For 10 crystals of space group Fm-3m I have put together the effective electron mass and minimum direct gap below. None of these numbers are measured. They come from PBE calculations run in SIESTA 5.4.2. For the crystal structures, a relaxation with another method, PBEsol, was done first. The mean atomic mass column did not need any calculation, since it comes straight from the chemical formula.

| crystal | electron mass (mₑ) | minimum direct gap (eV) | mean atomic mass (u) |
|---|---|---|---|
| Sr2CdWO6 | 2.0 | 3.169 | 57 |
| K2ScTlBr6 | 1.2 | 2.760 | 81 |
| Ba2TaAlO6 | 0.8 | 3.587 | 58 |
| La2ScAlO6 | 0.6 | 3.223 | 45 |
| BaSrTi2O6 | 0.6 | 1.807 | 42 |
| Ba2TiSnO6 | 0.5 | 2.893 | 54 |
| Ba2TiPbO6 | 0.4 | 1.486 | 63 |
| TaPb2BiO6 | 0.3 | 0.962 | 90 |
| HfTiGe2O6 | 0.3 | 1.701 | 47 |
| SrCaSn2O6 | 0.2 | 1.399 | 46 |

As a rough guide, the crystals whose effective electron mass is larger are mostly also the ones whose minimum direct gap is larger. The tendency does not hold for K2ScTlBr6 and La2ScAlO6. Although K2ScTlBr6 has a larger effective electron mass (1.2 mₑ against 0.6 mₑ), its minimum direct gap (2.760 eV) is smaller than that of La2ScAlO6 (3.223 eV). Sr2CdWO6 has the largest effective electron mass in the table, at 2.0 mₑ. The smallest effective electron mass belongs to SrCaSn2O6, at 0.2 mₑ.